## Films with (010) faces: calculated ionisation energy, electron affinity and band gap

Listed below are 10 films with (010) faces together with their ionisation energy, electron affinity and band gap, as calculated with r2SCAN in VASP 6.6.1.

| crystal | crystal structure | film | ionisation energy (eV) | electron affinity (eV) | band gap (eV) |
|---|---|---|---|---|---|
| SrSO3(010) | P2_1/m | 5.3 Å | 6.1 | 1.3 | 4.790 |
| YNbO4(010) | Imm2 | 9.9 Å | 7.0 | 3.1 | 3.869 |
| CaC2(010) | C2/c | 4.1 Å | 6.2 | 2.3 | 3.822 |
| NaNO2(010) | Imm2 | 13.5 Å | 6.6 | 4.3 | 2.266 |
| K4HfCS6(010) | Imm2 | 17.0 Å | 4.8 | 2.8 | 1.944 |
| MgZnO2(010) | C2/m | 6.0 Å | 5.0 | 3.5 | 1.511 |
| Sc4AlInN6(010) | C2/m | 14.0 Å | 3.5 | 2.6 | 0.924 |
| Al3GaIn2As3P3(010) | Cm | 6.1 Å | 5.5 | 4.6 | 0.839 |
| Cu2GeSe3(010) | Cc | 11.9 Å | 4.9 | 4.6 | 0.311 |
| Ga3In3Sb2As4(010) | Cm | 6.4 Å | 4.8 | 4.5 | 0.282 |

The ionisation energy is highest for YNbO4(010) (7.0 eV) and lowest for Sc4AlInN6(010) (3.5 eV). As a rule, crystals with a higher ionisation energy also tend to have a larger band gap, though the tendency is not strict.

A counterexample is provided by Al3GaIn2As3P3(010) and K4HfCS6(010). With an ionisation energy of 5.5 eV, Al3GaIn2As3P3(010) lies above K4HfCS6(010) at 4.8 eV, but its band gap, at 0.839 eV, is smaller than the 1.944 eV found for K4HfCS6(010). If we separate out the 4 crystals that contain oxygen, their mean ionisation energy comes to 6.2 eV, while the rest average 5.0 eV.